Table of maximum zone-centre phonon frequency without LO shift and Young's modulus for crystals of four elements

For 10 crystals of four elements, the table gives maximum zone-centre phonon frequency without LO shift and Young's modulus as calculated with PET-OMAD-S in UPET 0.3.1.

```json
[
  {"crystal": "TaWMoP3 (P-6)", "max. phonon at Γ, no LO shift (cm⁻¹)": 403, "Young's modulus (GPa)": 292.12},
  {"crystal": "Ta2NbWGe8 (Pmmm)", "max. phonon at Γ, no LO shift (cm⁻¹)": 242, "Young's modulus (GPa)": 265.77},
  {"crystal": "Ti2VMoN2 (Imm2)", "max. phonon at Γ, no LO shift (cm⁻¹)": 692, "Young's modulus (GPa)": 235.44},
  {"crystal": "ZrHf3P3C (Amm2)", "max. phonon at Γ, no LO shift (cm⁻¹)": 504, "Young's modulus (GPa)": 221.95},
  {"crystal": "Na2TiWO6 (R3)", "max. phonon at Γ, no LO shift (cm⁻¹)": 919, "Young's modulus (GPa)": 128.00},
  {"crystal": "Ga4InSb2As3 (Cm)", "max. phonon at Γ, no LO shift (cm⁻¹)": 243, "Young's modulus (GPa)": 74.00},
  {"crystal": "Li2ScTaTe4 (P2/m)", "max. phonon at Γ, no LO shift (cm⁻¹)": 297, "Young's modulus (GPa)": 68.54},
  {"crystal": "Ga3In3Sb5As (Cm)", "max. phonon at Γ, no LO shift (cm⁻¹)": 231, "Young's modulus (GPa)": 58.66},
  {"crystal": "Na2Nb3TeS6 (P-62m)", "max. phonon at Γ, no LO shift (cm⁻¹)": 420, "Young's modulus (GPa)": 53.93},
  {"crystal": "CsCuICl (P4/mmm)", "max. phonon at Γ, no LO shift (cm⁻¹)": 285, "Young's modulus (GPa)": 17.54}
]
```

The maximum zone-centre phonon frequency without LO shift ranges from 231 cm⁻¹ for Ga3In3Sb5As to 919 cm⁻¹ for Na2TiWO6. Sorting by maximum zone-centre phonon frequency without LO shift leaves the Young's modulus without any clear pattern. Similar maximum zone-centre phonon frequency without LO shift does not mean similar Young's modulus: Ta2NbWGe8 and Ga4InSb2As3 have 242 cm⁻¹ and 243 cm⁻¹, but 265.77 GPa and 74.00 GPa.